Results for point defects in crystals that contain indium: defect formation energy, outward shift of the neighbours and maximum shift of a host atom

The table below gives the defect formation energy, outward shift of the neighbours and maximum shift of a host atom of 7 point defects in crystals that contain indium, as calculated with PBEsol in VASP.

| crystal | crystal structure | defect | defect formation energy (eV) | mean outward shift of neighbours (Å) | max. shift of a host atom (Å) |
|---|---|---|---|---|---|
| Ga2In2AsP3 | Pmm2 | As-on-P antisite (site 2 of 2), cell of 32 atoms | 0.14 | 0.1 | 0.068 |
| AlInSbN | R3m | In vacancy, cell of 27 atoms | 0.99 | 0.5 | 0.517 |
| GaInSbAs | R3m | In vacancy, cell of 27 atoms | 2.97 | −0.4 | 0.364 |
| InAlN2 | I-42d | Al-on-In antisite, cell of 32 atoms | −2.47 | −0.2 | 0.194 |
| GaIn3As3P | R3m | P vacancy, cell of 31 atoms | 2.22 | −0.2 | 0.996 |
| InN | zinc blende | In vacancy, cell of 31 atoms | 6.51 | 0.2 | 0.235 |
| In4Sb3As | P-43m | Sb-on-As antisite, cell of 32 atoms | 0.13 | 0.1 | 0.143 |

Of all crystals listed, the In vacancy in AlInSbN has the largest outward shift of the neighbours, at 0.5 Å, and the In vacancy in GaInSbAs the smallest, at −0.4 Å. No clear tendency is found when the outward shift of the neighbours is compared with the maximum shift of a host atom in this set. A mean outward shift of the neighbours of −0.2 Å is found for the 3 crystals that contain gallium, compared with 0.1 Å for the rest. All defects are neutral, and the energies given are for atoms exchanged with the pure elements.